Reading a table of crystals of the WC type: Fermi velocities

The Fermi velocities of 7 crystals of the WC type appear in the table that follows. They come from calculations with LDA, carried out in ABINIT. Before these calculations were made, each structure was relaxed using PBE. The mean atomic mass is not a result of the calculations. It follows directly from the chemical formula.

```json
[
  {"crystal": "TiAl", "mean atomic mass (u)": 37.42, "mean Fermi velocity (×10⁵ m/s)": 2.86},
  {"crystal": "WC", "mean atomic mass (u)": 97.93, "mean Fermi velocity (×10⁵ m/s)": 5.18},
  {"crystal": "NbC", "mean atomic mass (u)": 52.46, "mean Fermi velocity (×10⁵ m/s)": 3.62},
  {"crystal": "HfN", "mean atomic mass (u)": 96.25, "mean Fermi velocity (×10⁵ m/s)": 3.38},
  {"crystal": "NbP", "mean atomic mass (u)": 61.94, "mean Fermi velocity (×10⁵ m/s)": 3.08},
  {"crystal": "SiC", "mean atomic mass (u)": 20.05, "mean Fermi velocity (×10⁵ m/s)": 10.69},
  {"crystal": "WN", "mean atomic mass (u)": 98.92, "mean Fermi velocity (×10⁵ m/s)": 6.98}
]
```

At one end of the range of Fermi velocities stands SiC, with 10.69 ×10⁵ m/s. At the other end is TiAl, with 2.86 ×10⁵ m/s. No clear tendency links the mean atomic masses to the Fermi velocities of these crystals. The 3 crystals that contain carbon have a mean Fermi velocity of 6.50 ×10⁵ m/s, while the others average 4.08 ×10⁵ m/s.